**Calculated distance to the site's neighbours, substitution energy and change in volume per atom across arsenic-doped crystals**

For 11 arsenic-doped crystals, we calculated distance to the site's neighbours, substitution energy and change in volume per atom with PET-OMAD-S as implemented in UPET, and the results are collected below.

```
crystal,crystal structure,defect,mean distance to neighbours (Å),substitution energy (eV),change in volume (%)
Al3InC3,P-6m2,"As-doped, cell of 28 atoms",2.3885,-1.26,4.23
Si2Ge3C,P3m1,"As-doped, cell of 24 atoms",2.4039,0.08,0.38
Ge,R-3,"As-doped, cell of 32 atoms",2.5430,0.17,0.54
Si5C,C2/m,"As-doped, cell of 24 atoms",2.3644,0.28,0.52
Si3Ge2,Cm,"As-doped, cell of 30 atoms",2.4547,0.41,0.64
SiGe,R-3m,"As-doped, cell of 32 atoms",2.4854,0.41,0.35
Si3Ge5Sn2,R3m,"As-doped, cell of 30 atoms",2.5587,0.42,0.51
CoGe,P2_13,"As-doped, cell of 32 atoms",2.6314,0.42,0.27
Ni4Si3Ge,R3,"As-doped, cell of 32 atoms",2.5045,0.65,0.78
AgAu2Sn,P-6m2,"As-doped, cell of 32 atoms",2.6703,0.75,-1.10
Co3NiSi8,Pm-3m,"As-doped, cell of 24 atoms",2.3350,0.93,1.17
```

At one end of the distance to the site's neighbours range we find As-doped AgAu2Sn with 2.6703 Å, and at the other end As-doped Co3NiSi8 with 2.3350 Å. On the whole, a crystal with a larger distance to the site's neighbours usually has a smaller change in volume per atom. The tendency does not hold for As-doped Ge compared with As-doped Si2Ge3C. Although the distance to the site's neighbours of As-doped Ge is larger, at 2.5430 Å against 2.4039 Å, its change in volume per atom of 0.54 % is larger than the 0.38 % of As-doped Si2Ge3C. A mean distance to the site's neighbours of 2.3856 Å holds for the 3 crystals that contain carbon, while the rest average 2.5229 Å.